### Crystals that contain hafnium: bulk modulus, density of states near the Fermi level and minimum optical phonon frequency

The data set covers 18 crystals that contain hafnium. Their bulk modulus, density of states near the Fermi level and minimum optical phonon frequency are computed values, from PBEsol calculations run in the unnamed plane-wave code.

\begin{tabular}{lrrr}
\hline
crystal & bulk modulus (GPa) & DOS within 0.2 eV of the Fermi level (states/eV per atom) & min. optical phonon at Γ (cm⁻¹) \\
\hline
Hf4CN2 (I-4m2) & 229.25 & 0.56 & 129.3 \\
ZrHf5 (P-6m2) & 111.11 & 0.82 & 35.6 \\
Hf2TiC3 (I4/mmm) & 249.30 & 0.14 & 137.0 \\
HfTiC2 (I4\_1/amd) & 253.04 & 0.15 & 174.2 \\
HfNi2 (cubic Laves) & 197.49 & 0.65 & 90.8 \\
ZrHf3CN3 (Amm2) & 270.88 & 0.26 & 114.9 \\
Sc3HfN4 (Pm-3m) & 235.64 & 0.14 & 200.7 \\
ZrHf2NbN4 (P4/mmm) & 288.01 & 0.34 & 101.3 \\
HfV2C3 (P-3m1) & 292.95 & 0.39 & 140.8 \\
HfTiSi3Ge (C2) & 142.07 & 0.35 & 127.8 \\
HfNbGe2 (P4/mmm) & 138.50 & 0.60 & 66.9 \\
ZrHf2VN4 (P3m1) & 278.33 & 0.50 & 95.3 \\
Hf3VN4 (Pmmm) & 267.32 & 0.42 & 109.2 \\
HfTiCO (P4/mmm) & 254.88 & 0.39 & 186.7 \\
HfTi2WSi4 (Pmm2) & 157.61 & 0.53 & 69.1 \\
HfVSiC (P4/mmm) & 162.98 & 0.65 & -238.3 \\
HfNb2C3 (P-3m1) & 295.61 & 0.30 & 129.4 \\
ZrHf2TiN2 (Amm2) & 201.88 & 0.44 & 43.3 \\
\hline
\end{tabular}

At 200.7 cm⁻¹, the minimum optical phonon frequency of Sc3HfN4 is the highest in the table, whereas that of HfVSiC, at −238.3 cm⁻¹, is the lowest. Crystals with a higher density of states near the Fermi level generally have a lower minimum optical phonon frequency, although the pattern is not without exceptions. The trend does not hold for HfV2C3 and ZrHf3CN3. Although HfV2C3 has the higher density of states near the Fermi level of the two (0.39 states/eV per atom versus 0.26 states/eV per atom), its minimum optical phonon frequency of 140.8 cm⁻¹ is higher than that of ZrHf3CN3 (114.9 cm⁻¹). The 3 crystals that contain silicon have a mean minimum optical phonon frequency of −13.8 cm⁻¹. For the remaining entries the mean is 117.0 cm⁻¹.

Negative values in the table of phonon frequencies denote imaginary frequencies, which indicate that the structure is not stable in this form.